Sheets that contain chromium, calculated maximum atomic spin moment, ionisation energy, band gap and electron affinity

Calculated maximum atomic spin moment, ionisation energy, band gap and electron affinity for 6 sheets that contain chromium. Method r2SCAN, program VASP 6.6.1. Input structures: relaxed with rev-vdW-DF2.

```json
[
  {"crystal": "CrSiTe3", "form": "single layer", "max. spin moment of an atom (μB)": 3.296, "ionisation energy (eV)": 5.15, "band gap (eV)": 0.844, "electron affinity (eV)": 4.31},
  {"crystal": "CrGeTe3", "form": "2 layers", "max. spin moment of an atom (μB)": 3.298, "ionisation energy (eV)": 5.17, "band gap (eV)": 0.616, "electron affinity (eV)": 4.56},
  {"crystal": "CrAgP2Se6", "form": "2 layers", "max. spin moment of an atom (μB)": 3.081, "ionisation energy (eV)": 5.51, "band gap (eV)": 0.901, "electron affinity (eV)": 4.61},
  {"crystal": "CrBr3", "form": "2 layers", "max. spin moment of an atom (μB)": 3.044, "ionisation energy (eV)": 6.90, "band gap (eV)": 2.046, "electron affinity (eV)": 4.85},
  {"crystal": "CrPS4", "form": "2 layers", "max. spin moment of an atom (μB)": 2.972, "ionisation energy (eV)": 6.08, "band gap (eV)": 1.201, "electron affinity (eV)": 4.88},
  {"crystal": "CrSBr", "form": "2 layers", "max. spin moment of an atom (μB)": 3.051, "ionisation energy (eV)": 6.39, "band gap (eV)": 0.906, "electron affinity (eV)": 5.49}
]
```

Range of electron affinity: from 4.31 eV for CrSiTe3 to 5.49 eV for CrSBr. Where the electron affinity is larger, the ionisation energy is mostly higher too. Counterexample: electron affinity of CrPS4 is larger than that of CrBr3 (4.88 eV, 4.85 eV), yet the ionisation energy of CrPS4 is lower (6.08 eV, 6.90 eV).